**Change in volume per atom, distance to the site's neighbours, substitution energy and density of states near the Fermi level of silicon-doped crystals**

The table covers 12 silicon-doped crystals. Its columns give the change in volume per atom, distance to the site's neighbours, substitution energy and density of states near the Fermi level, computed with PBEsol in Quantum ESPRESSO.

```
crystal     crystal structure                      defect  change in volume (%)  mean distance to neighbours (Å)  substitution energy (eV)  DOS within 0.4 eV of the Fermi level (states/eV per atom)
CaAl2             cubic Laves  Si-doped, cell of 24 atoms                −1.228                             2.79                    −0.119                                                        0.5
InHgPt                   P3m1  Si-doped, cell of 36 atoms                −1.112                             2.46                     0.173                                                        0.4
Sc2Al                P6_3/mmc  Si-doped, cell of 36 atoms                −0.928                             3.01                    −0.723                                                        1.1
Nb2AlC               P6_3/mmc  Si-doped, cell of 32 atoms                −0.644                             2.95                    −0.097                                                        0.4
AlRu                CsCl type  Si-doped, cell of 32 atoms                −0.561                             2.52                    −0.633                                                        0.7
Hf3Ru3As2P                P-6  Si-doped, cell of 27 atoms                −0.538                             2.54                    −0.913                                                        0.5
TiRuGe                 P4/nmm  Si-doped, cell of 24 atoms                −0.474                             2.64                    −0.282                                                        0.6
YAs                 rock salt  Si-doped, cell of 32 atoms                −0.081                             2.87                     2.197                                                        0.2
SnP                 rock salt  Si-doped, cell of 32 atoms                −0.005                             2.75                     0.671                                                        0.3
AlGaCO                   P3m1  Si-doped, cell of 36 atoms                 1.784                             2.34                     1.671                                                        0.1
Hf3TiC4                 Pm-3m  Si-doped, cell of 32 atoms                 2.963                             2.44                     2.606                                                        0.2
In2BP2N                  P3m1  Si-doped, cell of 24 atoms                 3.778                             1.76                    −0.461                                                        0.2
```

The largest change in volume per atom belongs to Si-doped In2BP2N, with 3.778 %. The smallest change in volume per atom belongs to Si-doped CaAl2, with −1.228 %. Compare the density of states near the Fermi level with the change in volume per atom. In most cases the crystal whose density of states near the Fermi level is higher has the smaller change in volume per atom. Compare Si-doped TiRuGe and Si-doped InHgPt. Si-doped TiRuGe has the higher density of states near the Fermi level, 0.6 states/eV per atom against 0.4 states/eV per atom. But its change in volume per atom, −0.474 %, is larger than the −1.112 % of Si-doped InHgPt. Take the averages. The 3 crystals that contain carbon come to 1.368 % in change in volume per atom, and the rest to −0.128 %.